Maximum zone-centre phonon frequencies without LO shift across crystals of space group I4_1md

We calculated maximum zone-centre phonon frequencies without LO shift for 8 crystals of space group I4_1md with PBEsol, using VASP. The table gives the results. The mean atomic mass is not a calculated result but follows from the formula.

| crystal | mean atomic mass (u) | max. phonon at Γ, no LO shift (cm⁻¹) |
|---|---|---|
| Sb2Te3 | 125.3 | 167.04 |
| TaP | 106.0 | 409.98 |
| LaGaGe | 93.8 | 259.59 |
| CaPdTe | 91.4 | 208.93 |
| Ga2Se3 | 75.3 | 301.30 |
| IrSnO4 | 62.5 | 762.21 |
| TaAlO4 | 45.3 | 874.34 |
| TiSiO4 | 23.3 | 873.54 |

The mean atomic mass and the maximum zone-centre phonon frequency without LO shift largely run against each other: a higher mean atomic mass usually comes with a lower maximum zone-centre phonon frequency without LO shift. TaP departs from this. Its mean atomic mass is higher than that of CaPdTe (106.0 u against 91.4 u), yet its maximum zone-centre phonon frequency without LO shift is higher (409.98 cm⁻¹ against 208.93 cm⁻¹).